**Volume per atom, formation energy and density of crystals of space group Immm, as calculated**

Each row is one of 8 crystals of space group Immm, and the columns give the volume per atom, formation energy and density. The numbers are calculated, using PET-MAD-S 1.6 as implemented in UPET.

| crystal | volume per atom (Å³) | formation energy (eV/atom) | density (g/cm³) |
|---|---|---|---|
| AlRu3 | 13.51 | −0.142 | 10.145 |
| Mg6SiSn2 | 24.08 | −0.233 | 3.151 |
| SnPb2S3 | 26.13 | −0.609 | 6.665 |
| Pb3TeSe2 | 31.51 | −0.615 | 7.967 |
| Cd3Se2S | 22.00 | −0.685 | 6.633 |
| TiV2C3 | 9.31 | −0.741 | 5.522 |
| Ta3B4 | 10.30 | −0.838 | 13.501 |
| Zr3Hf2C2N3 | 12.33 | −1.671 | 9.383 |

The density is highest for Ta3B4 (13.501 g/cm³) and lowest for Mg6SiSn2 (3.151 g/cm³). In this table there is no clear connection between the formation energy and the density.